### Data on crystals that contain arsenic: effective electron mass, band gap and effective hole mass

Listed here are 13 crystals that contain arsenic together with their effective electron mass, band gap and effective hole mass, which were computed with r2SCAN using GPAW. The mean atomic mass listed in the table is not a result of the calculations but follows directly from the chemical formula.

| crystal | structure | mean atomic mass (u) | electron mass (mₑ) | band gap (eV) | hole mass (mₑ) |
|---|---|---|---|---|---|
| CaSbAsO6 | P312 | 36.97 | 0.431 | 3.92 | 3.6 |
| AlBAs2 | I2_12_12_1 | 46.91 | 0.346 | 1.22 | 0.3 |
| B3AsP2 | I-4m2 | 28.22 | 0.319 | 1.25 | 0.2 |
| Ca4BiAsO | Cmcm | 65.74 | 0.277 | 1.38 | 0.3 |
| GaAl3As4 | Cm | 56.29 | 0.173 | 1.49 | 0.3 |
| Al4GaInAs6 | C222 | 61.83 | 0.116 | 1.74 | 0.2 |
| AlGa2As3 | Cm | 65.20 | 0.080 | 1.26 | 0.2 |
| Al2Ga5InAs8 | Cm | 69.80 | 0.074 | 1.13 | 0.2 |
| BaSrCd4As4 | P-3m1 | 97.43 | 0.071 | 0.63 | 0.1 |
| AlGa5As6 | C222 | 68.76 | 0.070 | 1.25 | 0.1 |
| AlGa2In3As6 | Cm | 80.03 | 0.041 | 0.48 | 0.1 |
| AlIn5As5P | Pm | 83.89 | 0.040 | 0.49 | 0.1 |
| Ga2CdGeAs4 | I-42m | 78.02 | 0.031 | 0.45 | 0.1 |

The effective electron mass and the effective hole mass tend to rise together: where the effective electron mass is larger, the effective hole mass is mostly larger too. The tendency does not hold for every pair. B3AsP2 has the larger effective electron mass (0.319 mₑ against 0.173 mₑ for GaAl3As4), yet its effective hole mass of 0.2 mₑ is smaller than that of GaAl3As4, at 0.3 mₑ. Among the entries, CaSbAsO6 has the largest effective electron mass at 0.431 mₑ, while Ga2CdGeAs4 has the smallest, at 0.031 mₑ.